**Films with (010) faces: mean nearest-neighbour distance, band gap and ionisation energy**

The table lists mean nearest-neighbour distance, band gap and ionisation energy for 9 films with (010) faces. All values were calculated with PBEsol in the unnamed code.

| crystal | crystal structure | film | mean nearest-neighbour distance (Å) | band gap (eV) | ionisation energy (eV) |
|---|---|---|---|---|---|
| ScGe2SbTe5(010) | Cm | 8.9 Å | 2.7795 | 0.263 | 4.67 |
| K4HfCS6(010) | Imm2 | 5.7 Å | 2.3648 | 1.907 | 4.07 |
| Li2O(010) | Pnma | 6.2 Å | 1.8590 | 2.577 | 3.81 |
| HfO2(010) | Pnma | 8.2 Å | 2.0737 | 3.765 | 7.06 |
| Na3Ag2Cl5(010) | Immm | 8.3 Å | 2.7154 | 2.047 | 5.13 |
| CdSbS2Br(010) | C2/m | 3.9 Å | 2.5139 | 2.396 | 6.27 |
| NbGaO4(010) | Cmmm | 10.0 Å | 1.9479 | 1.692 | 7.24 |
| AlInP2(010) | Pmc2_1 | 13.8 Å | 2.4105 | 1.373 | 5.37 |
| Mg5Se2S3(010) | Cm | 6.1 Å | 2.4154 | 2.776 | 5.96 |

There is no clear link between band gap and ionisation energy here. Ionisation energy ranges from 3.81 eV for Li2O(010) to 7.24 eV for NbGaO4(010).